We calculated the distance to the site's neighbours and change in volume per atom of 8 point defects in crystals that contain selenium with r2SCAN+D3(BJ), using VASP, and collect the results here.

\begin{tabular}{lrrrr}
\hline
crystal & crystal structure & defect & mean distance to neighbours (Å) & change in volume (\%) \\
\hline
WMoTeSe3 & P-3m1 & 25\% In & 2.8660 & 2.5 \\
TiSe2 & CdI2 type & Hf-doped, cell of 27 atoms & 2.6258 & 1.9 \\
GaIn3TeSe3 & P3m1 & Sb-doped, cell of 32 atoms & 2.6330 & 0.9 \\
TaMoSeS3 & P3m1 & 16.7\% As & 2.5230 & 0.9 \\
NbW3SeS7 & P3m1 & Cl-doped, cell of 36 atoms & 2.5189 & 0.0 \\
InSe & P-6m2 & Zr-doped, cell of 32 atoms & 2.6798 & -0.5 \\
NbMoTeSe3 & P3m1 & S-doped, cell of 24 atoms & 2.4380 & -0.6 \\
In6Te3Se2S & P3m1 & 16.7\% Cd & 2.7686 & -1.3 \\
\hline
\end{tabular}

Of all the crystals listed, WMoTeSe3 with 25% In has the largest change in volume per atom (2.5 %) and In6Te3Se2S with 16.7% Cd the smallest (-1.3 %). Across the table, the change in volume per atom does not follow the distance to the site's neighbours in any obvious way. The 3 crystals that contain indium have a mean change in volume per atom of -0.3 %, and the others one of 0.9 %.